In this example, SIESTA 5.4.2 and AM05 were used to calculate the minimum direct gap, electron affinity and ionisation energy for 10 films with (11-20) faces, and the results are collected in the table below. For the geometry, the structures were taken as relaxed earlier with PBEsol.

```
crystal	crystal structure	film	minimum direct gap (eV)	electron affinity (eV)	ionisation energy (eV)
ZnHgS2(11-20)	P3m1	5.9 Å	2.17	3.765	5.937
In2AsN(11-20)	P3m1	7.7 Å	0.55	4.304	4.781
Al2O3(11-20)	R3m	6.0 Å	4.06	2.719	6.766
AlGaB2N4(11-20)	P3m1	7.2 Å	2.28	2.745	5.018
LuYO3(11-20)	P6_3/mmc	7.3 Å	2.94	1.270	4.215
AlWN2(11-20)	P3m1	5.9 Å	0.40	3.379	3.718
GaInSb2(11-20)	P3m1	4.4 Å	1.39	3.523	4.910
Ge2SnSe3(11-20)	P3m1	4.0 Å	1.38	3.691	4.747
K5Br2Cl3(11-20)	R-3m	4.5 Å	5.04	0.543	5.584
Zn5Te2Se2S(11-20)	R3m	4.1 Å	3.06	2.499	5.555
```

One trend stands out: when the minimum direct gap is larger, the electron affinity is in most cases smaller. Exceptions do occur, such as ZnHgS2(11-20) compared with AlWN2(11-20). With 2.17 eV against 0.40 eV, ZnHgS2(11-20) has the larger minimum direct gap, but its electron affinity (3.765 eV) is larger than that of AlWN2(11-20) (3.379 eV).